We calculate volume per atom, band gap and density for 10 crystals of space group C2 with r2SCAN, using VASP, and list them below.

| crystal | volume per atom (Å³) | band gap (eV) | density (g/cm³) |
|---|---|---|---|
| In5As3N2 | 22.40 | 0.000 | 6.13 |
| Zr2SiGe3 | 17.69 | 0.000 | 6.70 |
| CuAgHgSnTe4 | 32.07 | 0.000 | 6.48 |
| TaWSi2Ge2 | 14.99 | 0.000 | 10.45 |
| TiWSi2Ge2 | 14.64 | 0.000 | 8.19 |
| ZrWSi2Ge2 | 15.90 | 0.000 | 8.29 |
| HfWSi2Ge2 | 15.66 | 0.000 | 9.96 |
| Cd2TeSe | 31.96 | 0.960 | 5.60 |
| Mg2Ge2SbAs2P | 25.46 | 1.085 | 4.05 |
| Ti2GeO6 | 16.44 | 4.277 | 2.97 |

As a rule, where the density is higher, the band gap is smaller. The density is highest for TaWSi2Ge2, at 10.45 g/cm³, and lowest for Ti2GeO6, at 2.97 g/cm³.